Crystals that contain tin: calculated volume per atom, formation energy and density

The following table gives calculated values of volume per atom, formation energy and density for 6 crystals that contain tin. The calculations were carried out in UPET at the PET-MAD-S 1.6 level.

| crystal | structure | volume per atom (Å³) | formation energy (eV/atom) | density (g/cm³) |
|---|---|---|---|---|
| GeSn6C9 | R3m | 15.196 | 1.0348 | 6.1 |
| Ge2Sn3C3 | Cmm2 | 18.495 | 0.7491 | 6.0 |
| ZnAg2SnS4 | I-4 | 23.023 | -0.5249 | 4.8 |
| HfSn3S8 | R-3m | 23.575 | -0.8193 | 4.6 |
| Hf2Sn2SeS7 | Cm | 23.808 | -1.1124 | 5.2 |
| Si7Sn9 | Cm | 28.168 | 0.1565 | 4.7 |

On the whole, the density is lower where the volume per atom is larger, even if not every pair of crystals follows this pattern. Not all crystals follow the trend, as Hf2Sn2SeS7 and ZnAg2SnS4 show. The volume per atom is larger for Hf2Sn2SeS7 (23.808 Å³ versus 23.023 Å³), but the density of Hf2Sn2SeS7, 5.2 g/cm³, is higher than that of ZnAg2SnS4, 4.8 g/cm³. Although Hf2Sn2SeS7 has the larger volume per atom, it is the denser of the two, because its atoms are heavier on average: 74.82 u against 66.01 u for ZnAg2SnS4. As density is the mean atomic mass divided by the volume per atom, this difference in mass accounts for the result. If only the 3 crystals that contain sulfur are considered, the average density is 4.9 g/cm³, whereas the other crystals give an average of 5.6 g/cm³.